Calculated outward shift of the neighbours and maximum shift of a host atom of point defects in crystals that contain tungsten

The following table contains 9 point defects in crystals that contain tungsten. For each, the outward shift of the neighbours and maximum shift of a host atom were computed with PET-OMAD-S in UPET.

| crystal | crystal structure | defect | mean outward shift of neighbours (Å) | max. shift of a host atom (Å) |
|---|---|---|---|---|
| WC | WC type | W vacancy, cell of 35 atoms | 0.07 | 0.1 |
| IrWO6 | P4/mmm | W-on-Ir antisite, cell of 32 atoms | 0.00 | 0.0 |
| W2Ge3 | I4/mmm | W vacancy, cell of 24 atoms | -0.01 | 0.1 |
| Ta8W | I4/mmm | W-on-Ta antisite (14-fold site), cell of 27 atoms | -0.01 | 0.1 |
| WMoSi4 | Cmmm | Si vacancy (next to 2 Mo, 5 Si and 3 W), cell of 35 atoms | -0.01 | 0.1 |
| NbW2 | I4/mmm | W-on-Nb antisite, −1.6% biaxial strain in the (001) plane, cell of 27 atoms | -0.02 | 0.0 |
| WSi2 | I4/mmm | W vacancy, cell of 26 atoms | -0.02 | 0.0 |
| W3Mo5N8 | Cm | N vacancy (site 6 of 6), cell of 31 atoms | -0.03 | 0.1 |
| Nb2W3 | I4/mmm | W vacancy (next to 4 Nb and 4 W), cell of 24 atoms | -0.04 | 0.1 |

The outward shift of the neighbours and the maximum shift of a host atom do not appear to be related in any systematic way here.